I ran PBEsol calculations in CP2K 2026.2 for 16 point defects in crystals that contain nitrogen, and the table gives the gap between filled and empty levels and maximum atomic spin moment that came out of them. All structures come from an earlier relaxation with r2SCAN.

```
crystal	crystal structure	defect	gap between filled and empty levels (eV)	max. spin moment of an atom (μB)
Hf2SN2	P-3m1	V-doped, cell of 30 atoms	0.00	1.05
MgCN2	R-3m	Sb-doped, cell of 64 atoms	0.52	0.87
Ge3N4	P31c	Nb-doped, cell of 28 atoms	0.00	0.83
HfSi2Ge2SnN8	P1	Si vacancy (site 2 of 2), cell of 27 atoms	0.18	0.81
InAlN2	R3m	In vacancy, cell of 27 atoms	0.48	0.78
Si3N4	I-43d	C-doped, cell of 28 atoms	0.87	0.76
Al6PN5	Cm	Al vacancy (site 2 of 6), cell of 35 atoms	0.30	0.65
Ca3LiMgB3N6	R-3m	C-doped, cell of 28 atoms	0.00	0.61
Mg3BN3	P4/mmm	C-doped, cell of 56 atoms	0.00	0.59
LiSi2N3	Cmc2_1	H interstitial, cell of 37 atoms	0.74	0.55
Ba2ZnAsN	P2_1/m	N interstitial, cell of 31 atoms	0.25	0.40
Si3Ge3N8	Cc	N vacancy (site 6 of 8), cell of 27 atoms	0.39	0.40
GaAlN2	P3m1	Pb-doped, cell of 36 atoms	0.00	0.32
Ti5SiN8	I-4	N interstitial, cell of 29 atoms	0.02	0.31
Mg3WN4	Pmn2_1	V-doped, cell of 32 atoms	0.00	0.27
AlN	wurtzite	Cd-doped, cell of 72 atoms	0.00	0.22
```

Knowing the maximum atomic spin moment of a crystal in this table tells me little about its gap between filled and empty levels.